# Survey of longitudinal speed of sound, volume per atom and bulk modulus across crystals that contain oxygen

This table reports calculated longitudinal speed of sound, volume per atom and bulk modulus for 10 crystals that contain oxygen. All values come from MACE-MPA-0 calculations performed in MACE.

| crystal | structure | longitudinal speed of sound (km/s) | volume per atom (Å³) | bulk modulus (GPa) |
|---|---|---|---|---|
| HfTi2N2O | I4mm | 6.829 | 10.648 | 251.71 |
| ZrHfAl4O10 | Amm2 | 7.165 | 11.398 | 159.78 |
| Y5In3O12 | P1 | 6.051 | 13.777 | 141.10 |
| HfGa4O8 | C2/m | 6.025 | 12.171 | 139.77 |
| ZnGeO3 | C2/m | 5.959 | 11.027 | 136.32 |
| Ba3ZrSn2O9 | P-3m1 | 6.118 | 14.900 | 136.02 |
| ZnCuO2 | P3m1 | 5.326 | 12.060 | 126.52 |
| MgO | zinc blende | 8.140 | 12.195 | 113.56 |
| RbLaAu4O8 | I-4 | 3.852 | 15.122 | 88.32 |
| La3PrCl4O4 | I4mm | 4.515 | 19.433 | 70.50 |

With a volume per atom of 19.433 Å³, La3PrCl4O4 stands at the top of the set. HfTi2N2O stands at the bottom, with 10.648 Å³. Crystals with a larger volume per atom tend to have a lower bulk modulus, although the trend is not without exceptions. Y5In3O12 and ZnCuO2 go against this tendency. Y5In3O12 has the larger volume per atom of the two (13.777 Å³ against 12.060 Å³). Yet its bulk modulus is higher: 141.10 GPa against 126.52 GPa. The tendency is also not borne out by Ba3ZrSn2O9 and MgO. In this case the crystal with the larger volume per atom, Ba3ZrSn2O9 at 14.900 Å³ versus 12.195 Å³, has the higher bulk modulus, 136.02 GPa against 113.56 GPa. The mean volume per atom is 11.406 Å³ for the 3 entries that contain hafnium and 14.073 Å³ for all other entries.